### Crystals of two elements, calculated width of the top valence band and band gap

The width of the top valence band and band gap shown here for 10 crystals of two elements are calculated values. The unnamed code was used, with PBE as the method.

| crystal | top valence band width (eV) | band gap (eV) |
|---|---|---|
| HfO2 (P2_1/c) | 0.7 | 4.04 |
| AlN (wurtzite) | 2.3 | 4.04 |
| HfO2 (fluorite) | 1.8 | 3.75 |
| GeO2 (P3_121) | 0.2 | 3.22 |
| BiF3 (ReO3 type) | 3.1 | 3.13 |
| BeTe (zinc blende) | 3.1 | 2.03 |
| Ga2O3 (C2/m) | 0.6 | 2.01 |
| Li3N (P6/mmm) | 1.0 | 1.06 |
| GeSe (wurtzite) | 2.1 | 0.93 |
| Mg2Si (Fm-3m) | 2.6 | 0.22 |

BeTe and Ga2O3 have nearly the same band gap (2.03 eV and 2.01 eV) but clearly different width of the top valence band values (3.1 eV and 0.6 eV). Between band gap and width of the top valence band, no clear connection can be made out for these crystals. The 4 crystals that contain oxygen have a mean width of the top valence band of 0.8 eV, the others one of 2.4 eV.